The table below lists the band gap, electron affinity and ionisation energy of 7 films that contain barium. I calculated all values with HSE06@PBE in GPAW. All structures were first relaxed with PBEsol, and the calculations start from those.

| crystal | crystal structure | film | band gap (eV) | electron affinity (eV) | ionisation energy (eV) |
|---|---|---|---|---|---|
| BaCSNCl(010) | P2_1/m | 9.1 Å | 5.2 | 1.19 | 6.39 |
| BaCaH2Cl2(100) | – | 9 Å, Ca at the surface | 5.1 | 1.54 | 6.69 |
| Ba2LaTaO6(010) | C2/m | 6.1 Å | 3.7 | 2.00 | 5.70 |
| BaCaS2(11-20) | R-3m | 8.5 Å | 3.2 | 1.58 | 4.81 |
| BaZrS3(100) | Pnma | 7.1 Å | 2.8 | 3.89 | 6.66 |
| Ba3Sr2S5(110) | – | 11 Å, Sr at the surface | 2.7 | 2.15 | 4.81 |
| BaSrNF(11-20) | R3m | 7.7 Å | 1.5 | 1.33 | 2.83 |

The band gaps range from 1.5 eV for BaSrNF(11-20) up to 5.2 eV for BaCSNCl(010). I see a general tendency for the band gap to be larger when the ionisation energy is higher. It is a tendency, not a law. The tendency does not hold for BaZrS3(100) compared with Ba2LaTaO6(010). Although the ionisation energy of BaZrS3(100) is higher (6.66 eV against 5.70 eV), its band gap, 2.8 eV, is smaller than the 3.7 eV of Ba2LaTaO6(010).